Table of calculated minimum optical phonon frequency and lattice parameter c for crystals of space group Fmm2 that contain sulfur

For 6 crystals of space group Fmm2 that contain sulfur, the minimum optical phonon frequency and lattice parameter c given in the table were obtained from PET-OMAD-S calculations performed with UPET.

| crystal | min. optical phonon at Γ (cm⁻¹) | c (Å) |
|---|---|---|
| Li3PSe2S2 | 62.0 | 10.226 |
| In4Te2SeS | -27.7 | 11.442 |
| Pb2Se3S | -52.9 | 8.940 |
| Sn2Se3S | -89.2 | 8.873 |
| Ge2Se3S | -104.6 | 8.554 |
| Si2Se3S | -168.7 | 8.565 |

The highest minimum optical phonon frequency in the table is found for Li3PSe2S2, at 62.0 cm⁻¹, and the lowest for Si2Se3S, at -168.7 cm⁻¹. The minimum optical phonon frequency and the lattice parameter c tend to increase together, so that crystals whose minimum optical phonon frequency is higher mostly show a larger lattice parameter c. Not all pairs follow the trend. For Li3PSe2S2, the minimum optical phonon frequency is higher than for In4Te2SeS (62.0 cm⁻¹ against -27.7 cm⁻¹), while the lattice parameter c of Li3PSe2S2 (10.226 Å) is smaller than that of In4Te2SeS (11.442 Å). Replacing one element by its heavier group neighbour raises the minimum optical phonon frequency at each step of the series Si2Se3S -168.7 cm⁻¹, Ge2Se3S -104.6 cm⁻¹, Sn2Se3S -89.2 cm⁻¹, Pb2Se3S -52.9 cm⁻¹. The table gives phonon frequencies, and any entry with a negative sign should be read as an imaginary frequency. Such a frequency shows that the structure, as given, is not stable.